## Calculated bulk modulus, longitudinal speed of sound, elastic constant C44 and elastic constant C33 for crystals of space group I4/mmm

I calculated the bulk modulus, longitudinal speed of sound, elastic constant C44 and elastic constant C33 of 7 crystals of space group I4/mmm with LDA, using SIESTA 5.4.2, and the values are collected in the table below.

| crystal | bulk modulus (GPa) | longitudinal speed of sound (km/s) | C44 (GPa) | C33 (GPa) |
|---|---|---|---|---|
| TaAl3 | 146 | 6.474 | 115.77 | 305.4 |
| VAl3 | 133 | 8.493 | 114.75 | 292.4 |
| TiH2 | 160 | 6.836 | 20.40 | 163.8 |
| ZrH2 | 147 | 5.736 | 36.80 | 159.4 |
| SnPb2TeSe2 | 55 | 3.489 | 15.44 | 147.5 |
| Li3BrCl2 | 36 | 4.996 | 24.06 | 75.3 |
| Sn | 58 | 3.173 | 13.82 | 69.7 |

The spread in longitudinal speed of sound is set by VAl3, at 8.493 km/s, and Sn, at 3.173 km/s. There is a loose tendency for crystals with a higher longitudinal speed of sound to have a higher elastic constant C33 too. An exception I noticed is VAl3: its longitudinal speed of sound of 8.493 km/s is above the 6.474 km/s of TaAl3, but its elastic constant C33, 292.4 GPa, is lower than the 305.4 GPa I get for TaAl3.